## Calculated transverse speed of sound, shear modulus and band gap for crystals that contain magnesium

For 11 crystals that contain magnesium, transverse speed of sound, shear modulus and band gap were calculated with PBEsol in Quantum ESPRESSO. The table sums up what came out. Mean atomic mass is listed for reference only. It comes from the formula, not from the calculations.

| crystal | transverse speed of sound (km/s) | shear modulus (GPa) | band gap (eV) | mean atomic mass (u) |
|---|---|---|---|---|
| MgPb2S3 (Immm) | 2.19 | 30.7 | 0.57 | 89.15 |
| Mg2AgSb (Heusler) | 1.98 | 21.8 | 0.00 | 69.56 |
| Ba3MgO4 (Pm-3m) | 2.80 | 43.0 | 0.52 | 62.54 |
| MgMn6InC2 (Fm-3m) | 3.54 | 89.8 | 0.00 | 49.28 |
| Ca2MgSbN (P4/mmm) | 3.76 | 55.9 | 0.00 | 48.05 |
| MgCd2F6 (P-3m1) | 2.24 | 27.9 | 3.26 | 40.35 |
| MgZnAl4S8 (F-43m) | 3.68 | 40.1 | 2.39 | 32.44 |
| Y2MgB6 (R-3m) | 5.54 | 135.8 | 0.00 | 29.66 |
| Mg4ZnO5 (I4/mmm) | 5.13 | 112.3 | 2.73 | 24.26 |
| LiMg (WC type) | 2.72 | 9.2 | 0.00 | 15.62 |
| LiMgN (half-Heusler) | 5.88 | 84.8 | 2.38 | 15.08 |

Sorting by shear modulus mostly sorts by transverse speed of sound as well: crystals with a higher shear modulus generally show a higher transverse speed of sound. MgPb2S3 goes against this: its shear modulus is higher than that of LiMg (30.7 GPa against 9.2 GPa), yet its transverse speed of sound is lower (2.19 km/s against 2.72 km/s). Likewise, MgMn6InC2 has a higher shear modulus than Ca2MgSbN (89.8 GPa against 55.9 GPa), but a transverse speed of sound that is lower (3.54 km/s against 3.76 km/s). LiMgN comes out on top for transverse speed of sound with 5.88 km/s, while Mg2AgSb sits at the bottom with 1.98 km/s.

Calculations like these do not tell us whether every one of these crystals can actually be made, and some exist only on paper.